### Calculated outward shift of the neighbours, maximum shift of a host atom and defect formation energy for molybdenum vacancies

This table collects calculated outward shift of the neighbours, maximum shift of a host atom and defect formation energy for 16 molybdenum vacancies. The method throughout is PBE, and the program is VASP 6.6.1.

| crystal | crystal structure | defect | mean outward shift of neighbours (Å) | max. shift of a host atom (Å) | defect formation energy (eV) |
|---|---|---|---|---|---|
| KAlMo2O8 | P-3m1 | Mo vacancy, cell of 35 atoms | -0.50 | 1.81 | 12.10 |
| WMoO6 | P4mm | Mo vacancy, cell of 31 atoms | -0.40 | 1.71 | 15.40 |
| ZrMoTe8 | P422 | Mo vacancy, cell of 39 atoms | -0.07 | 0.29 | 1.87 |
| MoP | WC type | Mo vacancy, cell of 35 atoms | -0.04 | 0.05 | 0.82 |
| Mo3Si | Pm-3n | Mo vacancy, cell of 31 atoms | -0.04 | 0.15 | 1.78 |
| WMoSi2Ge2 | P4mm | Mo vacancy, cell of 23 atoms | -0.03 | 0.07 | 3.04 |
| MoSi2 | Fmmm | Mo vacancy, +0.75% biaxial strain in the (110) plane, cell of 26 atoms | -0.02 | 0.04 | 2.35 |
| MoSiGe | I4mm | Mo vacancy, cell of 26 atoms | -0.02 | 0.11 | 2.89 |
| WMoN2 | Cmce | Mo vacancy, cell of 31 atoms | -0.01 | 0.12 | 0.45 |
| WMo7N8 | Cm | Mo vacancy (site 3 of 5), cell of 31 atoms | -0.01 | 0.17 | 0.80 |
| W4MoN5 | P-6m2 | Mo vacancy, cell of 39 atoms | 0.00 | 0.13 | -1.43 |
| TiMoC2 | R-3m | Mo vacancy, cell of 27 atoms | 0.01 | 0.08 | 4.06 |
| MoSi2C3 | P3m1 | Mo vacancy (site 1 of 2), cell of 47 atoms | 0.02 | 0.11 | 3.40 |
| ZrMoN2 | P-6 | Mo vacancy (site 2 of 3), cell of 35 atoms | 0.08 | 0.14 | 4.03 |
| NbMoN2 | P-6m2 | Mo vacancy, cell of 35 atoms | 0.10 | 0.11 | -1.72 |
| IrRuMo2O8 | Cmmm | Mo vacancy, cell of 23 atoms | 0.15 | 0.37 | 3.57 |

Among these crystals the outward shift of the neighbours is largest for the Mo vacancy in IrRuMo2O8 and smallest for the Mo vacancy in KAlMo2O8, with values of 0.15 Å and -0.50 Å. For these crystals the maximum shift of a host atom and the outward shift of the neighbours appear unrelated, at least in any way that is clear from the table. The 3 crystals that contain oxygen have a mean outward shift of the neighbours of -0.25 Å. For the others the mean is 0.00 Å. Only neutral defects are included. Their energies are given for exchange of atoms with the pure elements.